The table below gives the density and volume per atom of 10 crystals that contain oxygen, calculated with PET-OMAD-S+D3(BJ) in UPET. Of the quantities tabulated, only the mean atomic mass is obtained from the formula rather than calculated.

\begin{tabular}{lrrrr}
\hline
crystal & structure & mean atomic mass (u) & density (g/cm³) & volume per atom (Å³) \\
\hline
MgZn2O3 & P3m1 & 33.84 & 4.84 & 11.62 \\
ZrTi3O8 & Cm & 30.23 & 4.24 & 11.85 \\
BaSrZnMoO6 & F-43m & 48.23 & 6.40 & 12.50 \\
HfSnO4 & I4\_1/amd & 60.20 & 7.88 & 12.69 \\
ZrO2 & Pbca & 41.07 & 5.26 & 12.97 \\
Na2CaV4O12 & P4/nbm & 25.36 & 3.13 & 13.45 \\
KHf2BiO6 & Pmm2 & 70.11 & 8.53 & 13.65 \\
OsO4 & C2/c & 50.85 & 5.48 & 15.41 \\
GeO2 & Fddd & 34.88 & 3.54 & 16.38 \\
ZrTe2O8 & P-3m1 & 43.13 & 4.12 & 17.37 \\
\hline
\end{tabular}

The density ranges from 3.13 g/cm³ for Na2CaV4O12 up to 8.53 g/cm³ for KHf2BiO6. On balance, a higher mean atomic mass goes with a higher density in this set. One departure from the trend involves GeO2 and ZrTi3O8. The mean atomic mass is 34.88 u for GeO2 and 30.23 u for ZrTi3O8, whereas the density is 3.54 g/cm³ and 4.24 g/cm³ respectively, so the density of GeO2 is lower despite its higher mean atomic mass. Volume per atom decides the comparison here. At 16.38 Å³ for GeO2 and 11.85 Å³ for ZrTi3O8, it more than offsets the heavier atoms of GeO2, which is why GeO2 is less dense. In the same way, although the mean atomic mass of ZrTe2O8 (43.13 u) is higher than that of MgZn2O3 (33.84 u), the density of ZrTe2O8 (4.12 g/cm³) is lower than that of MgZn2O3 (4.84 g/cm³). The less dense crystal is ZrTe2O8, even though its atoms are heavier than those of MgZn2O3. This is because they take up more space (17.37 Å³ per atom, compared with 11.62 Å³).